The table lists density of states near the Fermi level and work function for 9 films that contain molybdenum. All values were calculated at the PBE level with SIESTA. Structure relaxation was carried out with PBEsol prior to the calculations reported here.

| crystal | crystal structure | film | DOS within 0.2 eV of the Fermi level (states/eV per atom) | work function (eV) |
|---|---|---|---|---|
| NbMo(010) | Cmmm | 4.5 Å | 1.26 | 4.19 |
| NiPtMo(100) | Imm2 | 4.0 Å | 1.21 | 4.56 |
| MnMo(010) | Cmmm | 12.7 Å | 1.08 | 4.21 |
| TaWMo(100) | I4mm | 9.5 Å | 0.94 | 3.52 |
| MoP(11-20) | WC type | 9.6 Å | 0.89 | 4.44 |
| MoGe(001) | P2_13 | 9.9 Å | 0.69 | 4.03 |
| TiMo3CN(010) | Imm2 | 6.4 Å | 0.65 | 3.78 |
| MoN(10-10) | P6_3/mmc | 9.8 Å | 0.50 | 4.49 |
| TiMo2Si6(001) | C222 | 12.9 Å | 0.45 | 4.18 |

The values of work function give no clear indication of density of states near the Fermi level here. Among the crystals listed, work function is largest for NiPtMo(100) and smallest for TaWMo(100), with 4.56 eV and 3.52 eV respectively.